On the formation energy and mean nearest-neighbour distance of crystals that contain tin

In the table that follows, 7 crystals that contain tin are listed together with their formation energy and mean nearest-neighbour distance. These values were not measured but calculated, with PBE in CP2K 2026.2. Unlike the other columns, the mean atomic mass was not calculated but taken from the chemical formula.

| crystal | structure | mean atomic mass (u) | formation energy (eV/atom) | mean nearest-neighbour distance (Å) |
|---|---|---|---|---|
| SnPbTeSe | Cm | 133.12 | -0.42 | 3.047 |
| YAuSn | P6_3mc | 134.86 | -0.84 | 2.890 |
| Si3GeSn4 | Pmm2 | 78.97 | 0.15 | 2.602 |
| Si3Ge3Sn2 | Pm | 67.45 | 0.12 | 2.479 |
| Si2Ge3SnPbC | Pm | 76.50 | 0.34 | 2.262 |
| Sn3N4 | I-43d | 58.88 | 0.45 | 2.096 |
| SiSnC2 | P6_3mc | 42.70 | 0.47 | 1.961 |

The values of the mean nearest-neighbour distance spanned the range between SiSnC2, with 1.961 Å, and SnPbTeSe, with 3.047 Å. Where the mean nearest-neighbour distance was larger, the mean atomic mass was mostly higher too. This did not hold for SnPbTeSe and YAuSn. The mean nearest-neighbour distance of SnPbTeSe was larger (3.047 Å against 2.890 Å), while its mean atomic mass was lower (133.12 u against 134.86 u).